Calculated formation energy and density of crystals of space group R-3m

The table lists the formation energy and density of 10 crystals of space group R-3m. All values come from calculations with r2SCAN+rVV10 in the unnamed code.

| crystal | formation energy (eV/atom) | density (g/cm³) |
|---|---|---|
| MgZnO2 | −2.306 | 5.36 |
| Nb2GaC | −0.553 | 7.67 |
| Ba4CdHgSn2 | −0.701 | 6.19 |
| BaNiF6 | −2.819 | 4.88 |
| Mg3Zn2O5 | −2.449 | 5.02 |
| Y4Te3 | −1.315 | 5.78 |
| BaI2 | −2.269 | 4.29 |
| Cu3AgO2 | −0.433 | 6.59 |
| Li2Pd3TeO8 | −1.015 | 5.93 |
| HfFe3 | 0.084 | 10.36 |

At 10.36 g/cm³, the density of HfFe3 is the highest in the table. The lowest density belongs to BaI2, with 4.29 g/cm³. The formation energy and the density mostly rise together: a higher formation energy usually comes with a higher density.

Compared with Mg3Zn2O5, BaI2 has a higher formation energy (−2.269 eV/atom against −2.449 eV/atom) and still a density that is lower (4.29 g/cm³ against 5.02 g/cm³). Averaged over the 3 crystals that contain barium, the density is 5.12 g/cm³. The remaining crystals average 6.67 g/cm³.